**Substitution energy, density of states near the Fermi level and change in volume per atom calculated for point defects in crystals that contain aluminium**

We consider 19 point defects in crystals that contain aluminium. Their substitution energy, density of states near the Fermi level and change in volume per atom were calculated at the r2SCAN+rVV10 level with the unnamed code and are listed in the table.

```
crystal        crystal structure                      defect  substitution energy (eV)  DOS within 0.4 eV of the Fermi level (states/eV per atom)  change in volume (%)
AlNi                   CsCl type  Hf-doped, cell of 32 atoms                       3.1                                                       0.52                  4.33
AlRu                   CsCl type  Bi-doped, cell of 32 atoms                       2.6                                                       0.56                  2.94
Ti2Al2Cu2PtIr              P-4m2  Pb-doped, cell of 32 atoms                       2.2                                                       0.46                  2.13
Al4RhRu3                   Im-3m  Cu-doped, cell of 32 atoms                       1.3                                                       0.59                 -0.18
Al3Cu2                     P-3m1  Zn-doped, cell of 30 atoms                       1.1                                                       0.24                  1.03
TaAl5Rh4                  P4/mmm  Zn-doped, cell of 40 atoms                       1.0                                                       0.27                 -0.07
AlCuPt2                   P4/mmm  Ag-doped, cell of 32 atoms                       0.9                                                       0.20                  1.32
AlAs                   NiAs type  Ga-doped, cell of 48 atoms                       0.8                                                       0.19                  0.26
AlCo2Si2                   P-3m1  Ge-doped, cell of 45 atoms                       0.8                                                       0.32                  0.50
AlPt3                     I4/mcm  Au-doped, cell of 32 atoms                       0.6                                                       0.46                  0.51
Al3Ni2                     P-3m1  Co-doped, cell of 45 atoms                       0.6                                                       0.28                 -0.08
ThAl2                cubic Laves  Zn-doped, cell of 24 atoms                       0.3                                                       0.76                 -0.35
Ti3AlC2                 P6_3/mmc  Hf-doped, cell of 48 atoms                       0.3                                                       0.29                  0.87
CaAl2                cubic Laves  Pb-doped, cell of 48 atoms                       0.2                                                       0.45                  1.12
Al7Cu                       P2/m  Ga-doped, cell of 32 atoms                       0.2                                                       0.36                  0.10
Mn2Al                     I4/mmm  Co-doped, cell of 27 atoms                       0.1                                                       0.80                 -0.12
MnAl12                      Im-3  Co-doped, cell of 52 atoms                       0.0                                                       0.28                 -0.05
Mn3Al10                 P6_3/mmc  Re-doped, cell of 26 atoms                       0.0                                                       0.39                  1.70
AlPd                       P2_13  Pt-doped, cell of 32 atoms                      -0.4                                                       0.26                  0.04
```

Within this table, the substitution energy and the density of states near the Fermi level show no clear relation. The energies of the defects, which are neutral, are calculated for exchange of atoms with the pure elements.